### Table of maximum atomic spin moment and maximum gap near the Fermi level for point defects in crystals that contain oxygen

Here 17 point defects in crystals that contain oxygen are compared by their maximum atomic spin moment and maximum gap near the Fermi level, each value calculated with PBEsol as implemented in VASP 6.6.1. These values were computed on structures relaxed beforehand with r2SCAN.

```
crystal	crystal structure	defect	max. spin moment of an atom (μB)	max. gap near the Fermi level (eV)
Li2ZrTeO6	R3	Li vacancy (site 1 of 2), cell of 39 atoms	0.100	3.07
AgReO4	I4_1/a	Ag vacancy, cell of 47 atoms	0.108	2.23
CaSb2O6	P-31m	Ge-doped, cell of 72 atoms	0.111	2.81
MgO2	Pa-3	Mg vacancy, cell of 23 atoms	0.172	3.34
Mg2SiSnO6	R3	B-doped, cell of 40 atoms	0.202	3.15
LaScSi2O7	C2	La interstitial, cell of 34 atoms	0.205	3.80
HfSiN2O	P2_1	Bi-doped, cell of 30 atoms	0.241	2.08
NaTi2BiO6	R3	Na-on-Ti antisite (6-fold site), cell of 30 atoms	0.258	1.27
KBe2BO3F2	R32	Cl-doped, cell of 36 atoms	0.276	3.35
NaNO3	R-3c	N interstitial, cell of 31 atoms	0.277	1.49
Si2GeO6	C2	Bi-doped, cell of 36 atoms	0.278	3.50
Y2Si2O7	C2/m	25% Ga	0.335	4.50
ZrHf3O8	Amm2	Y-doped, cell of 24 atoms	0.340	3.69
Sc2AlGaO6	R3	Al vacancy, cell of 39 atoms	0.397	4.27
TaInO4	P2/c	In vacancy, cell of 23 atoms	0.536	3.04
SrTiO3	cubic perovskite	O interstitial, cell of 41 atoms	0.992	1.22
VCrO4	Cmcm	25% Hf	2.634	0.60
```

Reading down the column, VCrO4 with 25% Hf has the largest maximum atomic spin moment, 2.634 μB, and the Li vacancy in Li2ZrTeO6 the smallest, 0.100 μB. Within this table, maximum gap near the Fermi level and maximum atomic spin moment show no clear relation.